This table lists the maximum shift of a host atom and defect formation energy of 17 point defects in crystals that contain chlorine, which I calculated with PET-OMat-S in UPET.

| crystal | crystal structure | defect | max. shift of a host atom (Å) | defect formation energy (eV) |
|---|---|---|---|---|
| NaCl | rock salt | Na vacancy, cell of 53 atoms | 0.11 | -1.16 |
| Cs2CrAgCl6 | P-3m1 | Cs interstitial, cell of 31 atoms | 1.17 | -0.77 |
| Li6BrClO2 | P4/mmm | Cl-on-Br antisite, cell of 40 atoms | 0.04 | -0.67 |
| BaCl2 | Pnma | Cl vacancy (12-fold site), cell of 23 atoms | 0.26 | 0.29 |
| AgCl | rock salt | Cl vacancy, cell of 31 atoms | 0.77 | 0.45 |
| CsKHCl | P4mm | H vacancy, cell of 31 atoms | 0.95 | 0.60 |
| KAuCl4 | P2_1/c | Au interstitial, cell of 25 atoms | 0.47 | 0.62 |
| Rb4FeSbCl12 | P4/mmm | Cl vacancy (site 2 of 4), cell of 35 atoms | 0.68 | 1.17 |
| Cu4BN2Cl | P4/mmm | B vacancy, cell of 31 atoms | 0.73 | 1.56 |
| Na2BrCl | R-3m | Na interstitial, cell of 29 atoms | 0.48 | 1.60 |
| Ca6BiPCl6 | P4/mmm | Cu interstitial, cell of 29 atoms | 2.35 | 1.68 |
| NaAgCl2 | P2/m | Cl vacancy (site 3 of 4), cell of 23 atoms | 1.00 | 2.76 |
| LuBi2ClO4 | P4/mmm | Cl vacancy, cell of 31 atoms | 0.03 | 3.04 |
| CaH2CClO3 | C2/m | C vacancy, cell of 31 atoms | 1.26 | 3.14 |
| Na6MnCl8 | Fm-3m | Na vacancy, cell of 29 atoms | 0.18 | 3.28 |
| K2NaCl3 | P-3m1 | Cl vacancy (next to 3 K and 3 Na), cell of 23 atoms | 0.07 | 4.55 |
| Li2ReCl6 | – | Re vacancy, sheet, cell of 35 atoms | 0.58 | 5.96 |

Knowing the maximum shift of a host atom of a crystal in this table tells little about its defect formation energy. The defects are neutral, and their energies are for atoms exchanged with the pure elements.